The table lists the density of states near the Fermi level, mean nearest-neighbour distance and work function of 13 films that contain germanium, calculated with PBE in GPAW 26.7.0.

| crystal | crystal structure | film | DOS within 0.2 eV of the Fermi level (states/eV per atom) | mean nearest-neighbour distance (Å) | work function (eV) |
|---|---|---|---|---|---|
| FeGe(10-10) | P6/mmm | 7.2 Å | 0.87 | 2.4350 | 4.493 |
| ScGe(010) | Cmcm | 5.1 Å | 0.80 | 2.7690 | 2.954 |
| Re2SiGe(100) | P2_1 | 4.9 Å | 0.74 | 2.4704 | 4.740 |
| TiSiGe(001) | P2/c | 6.1 Å | 0.71 | 2.5236 | 4.623 |
| MnGaGe(100) | P4/nmm | 3.9 Å | 0.63 | 2.5204 | 4.390 |
| TiTaSi2Ge2(100) | C2 | 6.5 Å | 0.58 | 2.5963 | 4.279 |
| W5Si5Ge3Sn2(100) | – | 8 Å, Sn at the surface | 0.55 | 2.6123 | 4.534 |
| Si3GeC2(100) | Imm2 | 4.9 Å | 0.52 | 1.9564 | 5.138 |
| Ge3C(11-20) | R3m | 5.5 Å | 0.46 | 2.1129 | 4.615 |
| Pt2SiGe(010) | P2_1/m | 7.3 Å | 0.41 | 2.4212 | 4.692 |
| NiGe(010) | Pmmn | 6.7 Å | 0.39 | 2.3810 | 4.542 |
| LiGe(110) | I4_1/a | 7.0 Å | 0.32 | 2.6446 | 3.588 |
| GePb(110) | zinc blende | 18.2 Å | 0.24 | 2.7764 | 4.277 |

Crystals with a larger mean nearest-neighbour distance tend to have a smaller work function, though not without exception. Compare Re2SiGe(100) and Ge3C(11-20): the mean nearest-neighbour distance is 2.4704 Å for Re2SiGe(100) and 2.1129 Å for Ge3C(11-20), so Re2SiGe(100) has the larger mean nearest-neighbour distance. Its work function is nevertheless larger, at 4.740 eV against 4.615 eV. Despite a similar mean nearest-neighbour distance of 2.7690 Å for ScGe(010) and 2.7764 Å for GePb(110), the two differ in work function: 2.954 eV against 4.277 eV. A mean work function of 4.668 eV is found for the 6 crystals that contain silicon. The other crystals average 4.123 eV. The largest and smallest values of work function are found for Si3GeC2(100) (5.138 eV) and ScGe(010) (2.954 eV) respectively.